Computed surface energy and minimum direct gap for films with (100) faces

So we have 10 films with (100) faces. For each, the table shows the surface energy and minimum direct gap, calculated with PBEsol. The code was VASP.

```
crystal          crystal structure    film  surface energy (J/m²)  minimum direct gap (eV)
Ga2AsP(100)                 Pmn2_1   5.9 Å                   0.82                     0.24
CdHgS2(100)                 Pna2_1  10.8 Å                   0.29                     0.94
GaCu2BS4(100)                  I-4   7.6 Å                   1.12                     1.25
Sc4AlN5(100)                  I4/m   3.5 Å                   1.79                     1.44
MgGeN2(100)                 Pna2_1  13.8 Å                   1.77                     1.48
GaInAs2(100)                Pmn2_1   4.2 Å                   0.49                     1.55
Cd2PbS3(100)                  Imm2   8.4 Å                   0.30                     1.85
Zn2CdSeS2(100)                Imm2   3.9 Å                   0.35                     2.32
BaSrTiSnO6(100)                I-4  11.3 Å                   1.13                     2.60
SiO2(100)                   rutile   4.2 Å                   1.30                     4.68
```

The surface energy runs from 0.29 J/m² for CdHgS2(100) up to 1.79 J/m² for Sc4AlN5(100). The surface energy doesn't tell you much about the minimum direct gap here. They aren't related in any clear way. Mean surface energy: 0.31 J/m² for the 3 crystals that contain cadmium, 1.20 J/m² for the others.